The table collects PET-OMat-S results from UPET for the maximum zone-centre phonon frequency without LO shift and density of 17 crystals of space group P3m1. Unlike the other columns, the mean atomic mass comes directly from the formula rather than from the calculations.

| crystal | mean atomic mass (u) | max. phonon at Γ, no LO shift (cm⁻¹) | density (g/cm³) |
|---|---|---|---|
| Cd2SnTeSe2 | 104.8 | 146.0 | 6.5 |
| CuAuSnBi | 147.1 | 186.9 | 10.7 |
| Pb8Te3Se4S | 149.3 | 201.7 | 6.3 |
| CuIrSbAs | 113.1 | 219.7 | 10.1 |
| ZrHfSiSe6 | 85.7 | 227.5 | 6.6 |
| Ti3Ta2Cu5 | 82.3 | 249.7 | 9.1 |
| CoNiRu2 | 79.9 | 270.2 | 10.6 |
| Ti2Sn2Pb3C3 | 99.1 | 601.6 | 7.7 |
| TiRu2MoN4 | 50.2 | 622.4 | 8.1 |
| VWC2 | 64.7 | 648.3 | 8.8 |
| Ta2Nb3MoC6 | 67.4 | 649.9 | 10.0 |
| Al6As5N | 45.9 | 681.6 | 3.6 |
| VGaSiC | 40.2 | 789.9 | 4.4 |
| Al3InN4 | 31.5 | 800.0 | 4.4 |
| B3AsPN | 25.4 | 937.2 | 4.0 |
| B3P2N | 18.1 | 967.6 | 3.1 |
| AlGaBN3 | 24.9 | 1142.4 | 4.4 |

The mean atomic mass and the maximum zone-centre phonon frequency without LO shift run in opposite directions, with a higher mean atomic mass generally going with a lower maximum zone-centre phonon frequency without LO shift. Pb8Te3Se4S departs from this trend: its mean atomic mass is higher than that of Cd2SnTeSe2 (149.3 u against 104.8 u), yet its maximum zone-centre phonon frequency without LO shift is higher (201.7 cm⁻¹ against 146.0 cm⁻¹). The comparison of Ti2Sn2Pb3C3 with Ti3Ta2Cu5 yields another exception. Here Ti2Sn2Pb3C3 shows the higher mean atomic mass, 99.1 u against 82.3 u, and nonetheless its maximum zone-centre phonon frequency without LO shift is higher, 601.6 cm⁻¹ against 249.7 cm⁻¹. These calculations leave open whether all the crystals can be made, since some of them are known only from theory.